### Calculated defect formation energy, gap between filled and empty levels and outward shift of the neighbours of point defects in crystals that contain silicon

The table lists the defect formation energy, gap between filled and empty levels and outward shift of the neighbours of 15 point defects in crystals that contain silicon, calculated with PBE in VASP.

```
crystal     crystal structure                                               defect  defect formation energy (eV)  gap between filled and empty levels (eV)  mean outward shift of neighbours (Å)
Si2GeN4                    Cc                  Si-on-Ge antisite, cell of 28 atoms                          -2.5                                     3.244                                 -0.09
Si5Ge2                   R-3m    Ge-on-Si antisite (site 2 of 5), cell of 42 atoms                          -0.1                                     0.565                                  0.05
SiO2                    P2_13            O vacancy (site 2 of 2), cell of 23 atoms                           1.0                                     5.553                                 -0.35
Si6SnPb                   R3m                         Pb vacancy, cell of 31 atoms                           1.1                                     0.000                                 -0.57
Cu2HgSiTe4              I-42m                  Si-on-Cu antisite, cell of 32 atoms                           2.3                                     0.000                                  0.18
BeCdSi2P4                 I-4                         Cd vacancy, cell of 31 atoms                           2.6                                     0.000                                 -0.12
Zr2SiGeO8                Cmm2            O vacancy (site 2 of 4), cell of 23 atoms                           3.5                                     1.807                                 -0.05
SiSn3O8                  C2/m           O vacancy (next to 1 Si), cell of 35 atoms                           3.6                                     1.500                                  0.34
Si3Ge3N8                   R3           N vacancy (next to 3 Si), cell of 27 atoms                           5.1                                     0.000                                  0.01
Mg4SiGeO8                P3m1    Si-on-Mg antisite (site 1 of 2), cell of 28 atoms                           5.1                                     1.077                                  0.12
TiSiO4                   Pnc2  O vacancy (next to 1 Si and 2 Ti), cell of 23 atoms                           5.5                                     0.715                                 -0.03
Zr2HfSiO8                 I-4            O vacancy (4-fold site), cell of 23 atoms                           5.7                                     2.120                                 -0.21
Y2SiGeO7                   Cm            O vacancy (site 5 of 5), cell of 32 atoms                           5.9                                     2.678                                 -0.18
Mg4SiSnO8               F-43m           O vacancy (next to 1 Si), cell of 27 atoms                           6.0                                     1.161                                  0.01
SnSiO4                 C222_1                         Si vacancy, cell of 23 atoms                          14.1                                     1.071                                 -0.27
```

No clear relation between the outward shift of the neighbours and the gap between filled and empty levels appeared in this table. The largest outward shift of the neighbours in the table belonged to the O vacancy in SiSn3O8 (0.34 Å), the smallest to the Pb vacancy in Si6SnPb (-0.57 Å). The defects were neutral, and their energies refer to atoms exchanged with the pure elements.